## Computed distance to the site's neighbours, substitution energy and change in volume per atom across point defects in crystals that contain carbon

In this experiment the distance to the site's neighbours, substitution energy and change in volume per atom of 14 point defects in crystals that contain carbon were computed with PET-MAD-S 1.6, and UPET 0.3.1 was used for all runs. The table collects the results.

```
crystal     crystal structure                      defect  mean distance to neighbours (Å)  substitution energy (eV)  change in volume (%)
Si4SnC5                  P3m1  Nb-doped, cell of 40 atoms                            2.032                     -1.73                  -0.9
Si2GeC                   P3m1  Al-doped, cell of 36 atoms                            1.929                     -0.05                  -0.5
ZrTiC2                   R-3m  Na-doped, cell of 28 atoms                            2.412                      6.59                   0.2
SnC                    P6_3mc  In-doped, cell of 32 atoms                            2.232                      0.88                   0.4
Hf2Ti4C3N3                 Cm   F-doped, cell of 24 atoms                            2.324                     -2.35                   0.8
SiC                    P6_3mc  Ga-doped, cell of 32 atoms                            1.983                      1.96                   1.3
Ti6CN5                   C2/m   B-doped, cell of 24 atoms                            2.138                      2.47                   1.3
WSiC2                    P3m1  Ga-doped, cell of 32 atoms                            1.991                      1.47                   1.3
TaNb2C3                 P-3m1  Sb-doped, cell of 24 atoms                            2.297                      5.96                   1.5
HfTi2CN2                 Imm2  Zr-doped, cell of 30 atoms                            2.249                      0.14                   1.8
Hf3NbC4                  R-3m   P-doped, cell of 32 atoms                            2.454                      0.63                   2.6
Sc2C                CdI2 type  Na-doped, cell of 27 atoms                            2.574                      2.23                   2.9
Ba2Ag2CS                P-6m2  As-doped, cell of 24 atoms                            2.910                     -4.77                   3.4
Zr2HfCN2                P-3m1   P-doped, cell of 24 atoms                            2.444                      1.17                   3.4
```

Between the distance to the site's neighbours and the substitution energy, no consistent trend can be seen here. Na-doped ZrTiC2 and P-doped Zr2HfCN2 have nearly the same distance to the site's neighbours, 2.412 Å and 2.444 Å, but clearly different substitution energy: 6.59 eV against 1.17 eV. The highest substitution energy in this set belongs to Na-doped ZrTiC2 (6.59 eV) and the lowest to As-doped Ba2Ag2CS (-4.77 eV).

The defect energies are given for neutral defects, with atoms exchanged with the pure elements.